# Crystals that contain chlorine: mean nearest-neighbour distance, band gap, minimum optical phonon frequency and density

What we had here were 8 crystals that contain chlorine, and for each of them we calculated the mean nearest-neighbour distance, band gap, minimum optical phonon frequency and density with r2SCAN, using VASP.

| crystal | structure | mean nearest-neighbour distance (Å) | band gap (eV) | min. optical phonon at Γ (cm⁻¹) | density (g/cm³) |
|---|---|---|---|---|---|
| Cs2BrCl | P4/mmm | 3.645 | 5.35 | 42 | 4.168 |
| CsICl2 | R-3m | 2.833 | 2.56 | 47 | 3.802 |
| RbVCl3 | P6_3/mmc | 2.695 | 1.41 | 24 | 3.054 |
| LaClO | P4/nmm | 2.648 | 4.59 | 117 | 5.382 |
| Rb2PtCl4 | P4/mmm | 2.617 | 2.23 | 66 | 3.717 |
| Cd2AsCl | R3m | 2.611 | 0.00 | 29 | 4.706 |
| AlAgCl4 | P-42c | 2.221 | 4.08 | 17 | 2.619 |
| KAs4ClO6 | P6/mmm | 2.060 | 3.92 | 25 | 3.655 |

For minimum optical phonon frequency, the range ran from 17 cm⁻¹ for AlAgCl4 up to 117 cm⁻¹ for LaClO. There was a rough trend: a higher minimum optical phonon frequency tended to come with a higher density. One exception was Rb2PtCl4 against Cd2AsCl. Rb2PtCl4 had the higher minimum optical phonon frequency (66 cm⁻¹ against 29 cm⁻¹), yet its density was lower, 3.717 g/cm³ against 4.706 g/cm³.